## Calculated outward shift of the neighbours, defect formation energy and gap between filled and empty levels of point defects in crystals that contain sulfur

For this exercise we take 7 point defects in crystals that contain sulfur and tabulate their outward shift of the neighbours, defect formation energy and gap between filled and empty levels, values that were calculated with r2SCAN using the unnamed code.

```
crystal	crystal structure	defect	mean outward shift of neighbours (Å)	defect formation energy (eV)	gap between filled and empty levels (eV)
Cd3SeS2	P3m1	S vacancy (site 1 of 2), cell of 53 atoms	-0.30	3.258	1.50
MgZn4Se4S	R3m	Se vacancy (site 3 of 4), cell of 29 atoms	-0.30	3.963	2.07
Y2CS	R-3m	C-on-S antisite, cell of 28 atoms	-0.14	6.660	0.00
ZnGa2S4	I-4	S vacancy, cell of 34 atoms	-0.11	2.967	2.63
Hf3SnSe2S6	–	Se-on-S antisite (next to 2 Hf and 1 Sn), sheet, cell of 36 atoms	0.01	0.319	0.32
Cd2SeS	P-4m2	Se-on-Cd antisite, cell of 32 atoms	0.04	3.248	1.05
CdCu2SnS4	I-42m	Cd-on-S antisite, cell of 32 atoms	0.30	2.573	0.00
```

If we order the crystals by outward shift of the neighbours, the defect formation energy mostly decreases along the list, so a larger outward shift of the neighbours tends to come with a lower defect formation energy. The C-on-S antisite in Y2CS and the S vacancy in Cd3SeS2 go against this tendency. The C-on-S antisite in Y2CS has the larger outward shift of the neighbours (−0.14 Å against −0.30 Å), yet its defect formation energy is higher: 6.660 eV against 3.258 eV.

We treat the defects as neutral and take their energies for atoms exchanged with the pure elements.